# Table of distance to the site's neighbours and change in volume per atom for point defects in crystals that contain indium

Below are calculated values of the distance to the site's neighbours and change in volume per atom for 12 point defects in crystals that contain indium. The method is MACE-MPA-0+D3(BJ), and the program is MACE 0.3.16.

```
crystal	crystal structure	defect	mean distance to neighbours (Å)	change in volume (%)
Ga2In3As3P2	R3m	11.1% Te	2.7950	1.283
Ga6In2TeSe7	P3m1	16.7% Sn	2.7682	0.968
GaIn3As4	R3m	Sb-doped, cell of 32 atoms	2.7031	1.200
In4TeSe2S	P3m1	25% As	2.6256	-1.037
In2AsP	P3m1	5.56% Ge	2.4567	-1.014
LiIn2CuSe4	I-4	12.5% Ti	2.4390	-0.983
GaInS2	P6_3mc	25% Si, +1.5% biaxial strain in the (0001) plane	2.3881	-1.162
In3SbP2	P3m1	O-doped, cell of 24 atoms	2.3496	-2.649
In2O3	Ia-3	Cd-doped, cell of 40 atoms	2.3142	1.054
Sc3In2N5	C2/m	6.67% C	2.2676	0.862
ScAlIn2O6	R3	12.5% Ge	1.9887	-1.861
InAgO2	R-3m	Al-doped, cell of 28 atoms	1.9545	-4.457
```

Most crystals with a larger distance to the site's neighbours also have a larger change in volume per atom. The rule is not strict. In4TeSe2S with 25% As does not fit the pattern when set beside Cd-doped In2O3. Its distance to the site's neighbours is larger (2.6256 Å against 2.3142 Å). Its change in volume per atom is smaller (−1.037 % against 1.054 %).

Likewise, GaInS2 with 25% Si has a larger distance to the site's neighbours than Sc3In2N5 with 6.67% C (2.3881 Å and 2.2676 Å). Its change in volume per atom does not follow. It is smaller, with −1.162 % for GaInS2 with 25% Si and 0.862 % for Sc3In2N5 with 6.67% C. Among the crystals, 4 contain gallium. Their mean change in volume per atom is 0.572 %, against −1.261 % for the rest. The change in volume per atom ranges from −4.457 % for Al-doped InAgO2 to 1.283 % for Ga2In3As3P2 with 11.1% Te.